Calculated substitution energy and distance to the site's neighbours of point defects in crystals that contain phosphorus

Given: the substitution energy and distance to the site's neighbours of 14 point defects in crystals that contain phosphorus, as calculated with PET-MAD-S 1.6+D3(BJ) in UPET.

| crystal | crystal structure | defect | substitution energy (eV) | mean distance to neighbours (Å) |
|---|---|---|---|---|
| TaNbP4 | Cm | Hf-doped, cell of 36 atoms | -0.345 | 2.793 |
| Al5As3P2 | R3m | Sn-doped, cell of 30 atoms | 2.998 | 2.572 |
| NbP | I4_1md | Hf-doped, cell of 36 atoms | -0.548 | 2.568 |
| In3AsP2 | Pmm2 | Ge-doped, cell of 24 atoms | 1.485 | 2.566 |
| InP | zinc blende | Hg-doped, cell of 32 atoms | 1.281 | 2.531 |
| Ga4As3P | P-43m | S-doped, cell of 32 atoms | -0.182 | 2.493 |
| ZnGeP2 | I-42d | As-doped, cell of 32 atoms | 0.173 | 2.407 |
| AlGaIn2As2P2 | Cm | Zn-doped, cell of 32 atoms | 0.217 | 2.376 |
| Ga4AsP3 | Amm2 | Ge-doped, cell of 32 atoms | 0.958 | 2.375 |
| Al5As2P3 | I-4m2 | Si-doped, cell of 50 atoms | 0.933 | 2.368 |
| Ga5AsP4 | Cm | Ge-doped, cell of 30 atoms | 1.110 | 2.350 |
| Cu3PSe4 | I-42m | Si-doped, cell of 32 atoms | -1.362 | 2.286 |
| Au2P3 | C2/m | Cu-doped, cell of 30 atoms | 0.246 | 2.248 |
| Ga5As3P2 | R3m | N-doped, cell of 40 atoms | 1.383 | 2.089 |

Of these, Hf-doped TaNbP4 has the largest distance to the site's neighbours (2.793 Å) and N-doped Ga5As3P2 the smallest distance to the site's neighbours (2.089 Å). Sorting by substitution energy does not sort the crystals by distance to the site's neighbours in any clear way.

Each defect is neutral, and its energy is taken for atoms exchanged with the pure elements.